# Crystals that contain manganese compared by density of states near the Fermi level and net spin moment per atom

The table lists 8 crystals that contain manganese with their density of states near the Fermi level and net spin moment per atom. We calculate all values with TPSS in VASP. The geometries are those relaxed with PBEsol, not with the method used for the values.

```
crystal             DOS within 0.2 eV of the Fermi level (states/eV per atom)  net moment per atom (μB)
MnAl5Co2PtIr (Pm)                                                        0.37                      0.04
MnHg2Sn2 (Fmmm)                                                          0.35                      0.19
MnSi (P2_13)                                                             0.53                      0.49
MnCu3 (Cmmm)                                                             0.46                      0.91
MnPt3 (Cu3Au type)                                                       0.74                      1.07
MnNi3 (Cu3Au type)                                                       0.88                      1.21
MnCo3Ni3Pt (P-4m2)                                                       1.29                      1.25
MnFe2Ni2Pt3 (Pmmm)                                                       0.76                      1.46
```

- At the top of the net spin moment per atom scale stands MnFe2Ni2Pt3, with 1.46 μB. At the bottom stands MnAl5Co2PtIr, with 0.04 μB.
- The density of states near the Fermi level and the net spin moment per atom tend to rise together. A higher density of states near the Fermi level usually goes with a larger net spin moment per atom.
- An exception is MnAl5Co2PtIr against MnHg2Sn2. Its density of states near the Fermi level is higher (0.37 states/eV per atom against 0.35 states/eV per atom), yet its net spin moment per atom is smaller (0.04 μB against 0.19 μB).
- The mean net spin moment per atom is 1.31 μB for the 3 crystals that contain nickel and 0.54 μB for all others.